### Calculated formation energy, effective hole mass and effective electron mass for crystals of space group Pm

The table lists the formation energy, effective hole mass and effective electron mass of 8 crystals of space group Pm, calculated with r2SCAN in GPAW.

| crystal | formation energy (eV/atom) | hole mass (mₑ) | electron mass (mₑ) |
|---|---|---|---|
| NaAgH2S2 | −0.470 | 1.0 | 0.303 |
| Mg3Zn5O8 | −2.075 | 1.0 | 0.279 |
| Si11Ge5 | 0.026 | 0.2 | 0.266 |
| Mg2BeCd2HgS6 | −1.030 | 0.5 | 0.228 |
| Mg2BeCd2HgSe6 | −0.901 | 0.4 | 0.156 |
| Mg2BeCd2HgTe6 | −0.621 | 0.3 | 0.147 |
| MgCdHg2SeS3 | −0.721 | 0.3 | 0.095 |
| Al3Ga2In5As10 | −0.459 | 0.1 | 0.058 |

NaAgH2S2 tops the table in effective electron mass with 0.303 mₑ, while Al3Ga2In5As10 is at the bottom with 0.058 mₑ. Where the effective electron mass is larger, the effective hole mass is usually larger too. Compare Si11Ge5 and Mg2BeCd2HgSe6: the effective electron mass of Si11Ge5 is larger (0.266 mₑ against 0.156 mₑ), but its effective hole mass is smaller (0.2 mₑ against 0.4 mₑ). With one element replaced by the next in its group, the effective electron mass goes down each time: Mg2BeCd2HgS6 0.228 mₑ, Mg2BeCd2HgSe6 0.156 mₑ, Mg2BeCd2HgTe6 0.147 mₑ.